In the following table I have gathered the band gaps of 10 crystals that contain barium, which were obtained from PBEsol calculations carried out in SIESTA 5.4.2. The geometries were not relaxed as part of these calculations, but had been relaxed beforehand with LDA. Unlike the other columns, the mean atomic mass was not calculated but taken from the formula of each crystal.

| crystal | mean atomic mass (u) | band gap (eV) |
|---|---|---|
| Ba2LuNbO6 (P4/mmm) | 64 | 0.000 |
| BaZrGe2 (Pmn2_1) | 93 | 0.000 |
| Ba2FeCoO6 (Fm-3m) | 49 | 0.000 |
| BaCaSn2O6 (P4/mmm) | 51 | 1.294 |
| BaCa2Sb2 (P-3m1) | 92 | 1.363 |
| BaCaTi2O6 (P4/mmm) | 37 | 1.816 |
| BaSrTi2O6 (P4/mmm) | 42 | 1.819 |
| Ba2SrCaTi4O12 (I4/mmm) | 39 | 1.824 |
| Ba2TaBiO6 (I4/m) | 76 | 2.610 |
| Ba3W2O9 (R-3c) | 66 | 3.382 |

For these crystals, the band gap and the mean atomic mass vary without any clear connection to each other.